Survey of crystals of space group I-4: density, band gap and volume per atom

Calculations with r2SCAN in GPAW give the density, band gap and volume per atom of the 15 crystals of space group I-4 listed below. The mean atomic mass is not a calculated result. It follows directly from the formula.

```
crystal     density (g/cm³)  mean atomic mass (u)  band gap (eV)  volume per atom (Å³)
CaZrTiPbO6              6.3                  48.2            2.9                12.633
Zn2SiSnBi4              7.1                 139.2            0.0                32.510
AlGaAg2Te4              5.6                 102.9            1.2                30.566
SiSnSe4                 4.4                  77.1            2.0                29.425
Na2SrSiS4               2.4                  36.2            3.1                25.040
Ga4InN5                 6.2                  46.4            1.6                12.369
TiSnSe4                 4.4                  80.4            0.8                30.153
ZnGa2Te4                5.5                 102.2            1.5                30.584
Pd3As                  10.6                  98.5            0.0                15.433
ZnGaInTe4               5.6                 108.6            1.4                32.180
Be2GeSnP4               3.7                  41.7            1.2                18.725
Si4Ge5Sn                4.4                  59.4            0.8                22.663
Al5AsP4                 2.6                  33.4            1.9                21.024
ZrAlAgTe4               5.0                 105.2            1.2                34.787
CdCu2GeTe4              6.0                 102.8            0.0                28.612
```

- In general, the volume per atom is larger where the mean atomic mass is higher, though not in every case.
- The tendency does not hold for Pd3As and Na2SrSiS4. The mean atomic mass of Pd3As is higher (98.5 u against 36.2 u), but its volume per atom is smaller (15.433 Å³ against 25.040 Å³).
- Among the 5 crystals that contain tellurium, the mean volume per atom is 31.346 Å³. The other crystals give a mean of 21.997 Å³.
- Of all entries, ZrAlAgTe4 shows the largest volume per atom and Ga4InN5 the smallest volume per atom.

Calculations of this kind do not show whether all of these crystals can be made. Some of them exist only on paper.